**Computed net spin moment per atom, density of states near the Fermi level and Fermi velocity across crystals of space group P-6m2 that contain antimony**

We ran PBE calculations in GPAW 26.7.0 for 6 crystals of space group P-6m2 that contain antimony, and the table shows the resulting net spin moment per atom, density of states near the Fermi level and Fermi velocity.

| crystal | net moment per atom (μB) | DOS within 0.2 eV of the Fermi level (states/eV per atom) | mean Fermi velocity (×10⁵ m/s) |
|---|---|---|---|
| Mn2PbSb | 1.60 | 0.54 | 4.8 |
| Cr2SbAs | 1.34 | 0.65 | 4.1 |
| Cr2SbP | 1.15 | 0.75 | 2.7 |
| CrWSb2 | 0.68 | 0.65 | 2.9 |
| Fe2SbP | 0.45 | 0.95 | 2.9 |
| VWSb2 | 0.13 | 0.76 | 2.7 |

Looking at net spin moment per atom and density of states near the Fermi level side by side, most crystals with a larger net spin moment per atom show a lower density of states near the Fermi level. An example that goes the other way: the net spin moment per atom of Cr2SbP (1.15 μB) is larger than that of CrWSb2 (0.68 μB), and still Cr2SbP has a higher density of states near the Fermi level, 0.75 states/eV per atom compared with 0.65 states/eV per atom. The largest net spin moment per atom in this set belongs to Mn2PbSb (1.60 μB). The smallest belongs to VWSb2 (0.13 μB).